Computed volume per atom and density for crystals of space group P-62m

We consider 11 crystals of space group P-62m. Their volume per atom and density were calculated at the LDA level with VASP 6.6.1 and are listed in the table. The mean atomic mass is given for reference and follows from the formula, not from the calculations.

```
crystal   volume per atom (Å³)  density (g/cm³)  mean atomic mass (u)
B6PN5                      9.7              2.4                 13.82
B6AsN5                    10.0              2.9                 17.48
ScBN2                     10.1              3.4                 20.95
B6SbN5                    10.4              3.4                 21.39
TaNb5N6                   10.5              9.6                 60.79
TaC                       11.8             13.6                 96.48
Pd5Mo                     14.2             12.2                104.68
GaPt2                     14.5             17.6                153.29
HfOsSi                    15.2             14.5                132.27
TmAgGe                    19.2             10.1                116.48
Zr6MnTe2                  20.1              7.9                 95.28
```

In general, the mean atomic mass is higher where the volume per atom is larger, with some exceptions. Zr6MnTe2 runs against this trend. Its volume per atom is larger than that of GaPt2 (20.1 Å³ against 14.5 Å³), yet its mean atomic mass is lower (95.28 u against 153.29 u).